# Table of computed mean nearest-neighbour distance, formation energy and density for crystals of space group P4/mmm

Listed below are 15 crystals of space group P4/mmm together with their mean nearest-neighbour distance, formation energy and density. These quantities were computed with LDA, and the calculations were run in SIESTA.

| crystal | mean nearest-neighbour distance (Å) | formation energy (eV/atom) | density (g/cm³) |
|---|---|---|---|
| ReWO6 | 1.87 | -2.301 | 7.298 |
| SrHfTi2O6 | 2.04 | -3.266 | 6.872 |
| Sr2TiIrO6 | 2.09 | -2.939 | 7.288 |
| Ca2TaBiO6 | 2.19 | -2.512 | 6.487 |
| HfSnPb2O6 | 2.20 | -2.278 | 9.917 |
| BaNaZr2O6 | 2.23 | -3.341 | 5.172 |
| ZrInN2 | 2.29 | -1.118 | 7.885 |
| Ni3RuSi8 | 2.33 | -0.449 | 5.245 |
| Pt4SiGe | 2.46 | -0.495 | 15.486 |
| Al2CoAg | 2.52 | -0.396 | 6.935 |
| ZnGa | 2.55 | 0.115 | 7.181 |
| ZnAl | 2.62 | 0.118 | 5.101 |
| InTlP2 | 2.65 | 0.197 | 7.112 |
| Al5AuW2 | 2.71 | -0.094 | 9.688 |
| Pb2SeS | 2.99 | -0.621 | 8.168 |

A larger mean nearest-neighbour distance is, for the most part, accompanied by a higher formation energy. A counterexample is provided by BaNaZr2O6 and ReWO6. With a mean nearest-neighbour distance of 2.23 Å, BaNaZr2O6 exceeds the 1.87 Å of ReWO6 in this respect, yet its formation energy is lower: -3.341 eV/atom, as opposed to -2.301 eV/atom for ReWO6. Among the crystals in the table, Pb2SeS has the largest mean nearest-neighbour distance, at 2.99 Å, and ReWO6 has the smallest mean nearest-neighbour distance, at 1.87 Å.